# Results for crystals that contain iron (volume per atom, shear modulus, density and formation energy)

I calculated the volume per atom, shear modulus, density and formation energy of 13 crystals that contain iron with MACE-MPA-0, using MACE, and the values are collected in the table below.

| crystal | volume per atom (Å³) | shear modulus (GPa) | density (g/cm³) | formation energy (eV/atom) |
|---|---|---|---|---|
| Fe2HgS4 (spinel) | 17.7 | 21.4 | 5.9 | -0.26 |
| Zr6FeTeS (P-6) | 19.9 | 50.4 | 7.1 | -0.64 |
| MnFe2Ni6Pd3 (Pm) | 12.6 | 82.6 | 9.2 | -0.08 |
| Fe2CoRh (Cmmm) | 12.7 | 83.5 | 8.9 | -0.04 |
| Fe3Co2Ni2W (Cmm2) | 11.7 | 83.7 | 10.4 | 0.02 |
| Al2FeB6 (C2/m) | 8.1 | 85.0 | 4.0 | -0.05 |
| Fe2Co3Ni2Pd (Pmm2) | 11.9 | 85.5 | 8.9 | -0.01 |
| AlGaFe2Co4 (P4/mmm) | 11.8 | 97.2 | 7.8 | -0.29 |
| Fe4Co3Rh (P4/mmm) | 12.2 | 98.5 | 8.5 | -0.04 |
| MnFe2Co2Ni7 (P2/m) | 11.3 | 99.0 | 8.5 | -0.07 |
| Fe3Co (Fm-3m) | 11.8 | 107.4 | 8.0 | -0.02 |
| AlFe3C (Pm-3m) | 10.5 | 118.3 | 6.5 | -0.16 |
| Fe3NiB4 (Cm) | 7.8 | 141.5 | 7.1 | -0.32 |

I get the highest shear modulus for Fe3NiB4 (141.5 GPa) and the lowest shear modulus for Fe2HgS4 (21.4 GPa). As far as I can see, volume per atom tends to drop as shear modulus rises in this set.

An exception I noticed is Fe3Co: its shear modulus of 107.4 GPa is above the 85.0 GPa of Al2FeB6, but its volume per atom, 11.8 Å³, is larger than the 8.1 Å³ I get for Al2FeB6. Fe4Co3Rh and Fe3Co2Ni2W likewise do not fit. Although the shear modulus of Fe4Co3Rh is higher (98.5 GPa versus 83.7 GPa), Fe4Co3Rh has a volume per atom of 12.2 Å³, which is larger than the 11.7 Å³ I got for Fe3Co2Ni2W.